Crystals that contain tungsten: density of states near the Fermi level, longitudinal speed of sound and Poisson's ratio

Listed below are the density of states near the Fermi level, longitudinal speed of sound and Poisson's ratio of 9 crystals that contain tungsten. All values were calculated with r2SCAN using the unnamed plane-wave code.

```
crystal    structure  DOS within 0.2 eV of the Fermi level (states/eV per atom)  longitudinal speed of sound (km/s)  Poisson's ratio
WMoC           I-4m2                                                        0.4                                6.55           0.2512
TaW2          I4/mmm                                                        0.4                                4.91           0.3047
IrW             Pmma                                                        0.6                                5.45           0.2665
TaVW2         P4/mmm                                                        0.8                                4.67           0.3771
ZrWN            P3m1                                                        0.3                                5.96           0.2871
W2SiC         P4/mmm                                                        0.5                                5.38           0.3459
AgPtW3Mo3       Pmmm                                                        0.6                                5.29           0.3207
AlIr2W        P4/mmm                                                        0.2                                5.56           0.2496
WO             Pm-3m                                                        0.8                                5.82           0.3372
```

A tendency is seen for the Poisson's ratio to be higher in crystals whose density of states near the Fermi level is higher. This does not hold for IrW and TaW2. The density of states near the Fermi level of IrW is higher, 0.6 states/eV per atom against 0.4 states/eV per atom, while its Poisson's ratio is lower, 0.2665 against 0.3047.